# Net spin moment per atom and band gap on the k-point mesh of crystals of space group R-3m that contain oxygen

For 9 crystals of space group R-3m that contain oxygen, we calculated the net spin moment per atom and band gap on the k-point mesh with r2SCAN in VASP, and the results are collected in the table below. Prior to these calculations, all structures were relaxed with PBE+U. A gap below 0.1 eV counts as zero.

| crystal | net moment per atom (μB) | gap on the k-point mesh (eV) |
|---|---|---|
| Co5SbO8 | 0.151 | 0.0 |
| Li2Ti3MnO8 | 0.000 | 0.7 |
| V3Cu3O8 | 0.143 | 0.0 |
| K2MnSe2O6 | 0.000 | 3.2 |
| BaNb2V2O11 | 0.000 | 2.4 |
| Na3MnCo3O8 | 0.200 | 1.6 |
| MnRe6Pb2O18 | 0.306 | 0.0 |
| Li4Fe3NiO8 | 1.000 | 0.0 |
| Na2NiSe2O6 | 0.000 | 3.0 |

There is a clear tendency for the band gap on the k-point mesh to be smaller in crystals whose net spin moment per atom is larger. For Na3MnCo3O8 and V3Cu3O8, the trend does not hold: the net spin moment per atom is 0.200 μB for Na3MnCo3O8 and 0.143 μB for V3Cu3O8, whereas the band gap on the k-point mesh is 1.6 eV and 0.0 eV, respectively, so the band gap on the k-point mesh of Na3MnCo3O8 is larger.